Crystals that contain vanadium: density of states near the Fermi level, degree of spin polarisation near the Fermi level and net spin moment per atom

We look at 9 crystals that contain vanadium. The table gives their density of states near the Fermi level, degree of spin polarisation near the Fermi level and net spin moment per atom. The values were calculated in VASP with MS2. The structures used here come from an earlier relaxation with PBEsol. The mean atomic mass does not come from the calculations. It is found from the formula alone.

```
crystal    structure  DOS within 0.2 eV of the Fermi level (states/eV per atom)  degree of spin polarisation (%)  mean atomic mass (u)  net moment per atom (μB)
TiVCu3Pb3       P4mm                                                        0.6                             38.3                113.88                      0.36
NbVSe4          Cmmm                                                        0.5                             40.5                 76.62                      0.27
Nb2VC       P6_3/mmc                                                        0.6                             27.6                 62.19                      0.43
VMnAs         P4/nmm                                                        0.8                              9.6                 60.27                      0.99
La2VFeS6       Fm-3m                                                        0.7                             99.2                 57.70                      0.10
VMnP2Br2          Pm                                                        0.4                             49.0                 54.61                      0.52
VSnS4           Cmmm                                                        0.3                             66.1                 49.65                      0.18
TaVO4           Cmmm                                                        0.3                             88.2                 49.31                      0.33
NbVO4           Cmmm                                                        0.3                             72.3                 34.64                      0.32
```

The net spin moment per atom and the degree of spin polarisation near the Fermi level mostly move in opposite ways. A crystal with a larger net spin moment per atom usually has a lower degree of spin polarisation near the Fermi level. The trend fails for VMnP2Br2 and TiVCu3Pb3. Their net spin moment per atom values are 0.52 μB and 0.36 μB. Their degree of spin polarisation near the Fermi level values are 49.0 % and 38.3 %. The degree of spin polarisation near the Fermi level of VMnP2Br2 is higher, although its net spin moment per atom is larger. La2VFeS6 has the highest degree of spin polarisation near the Fermi level in the table, 99.2 %. The lowest degree of spin polarisation near the Fermi level belongs to VMnAs, with 9.6 %.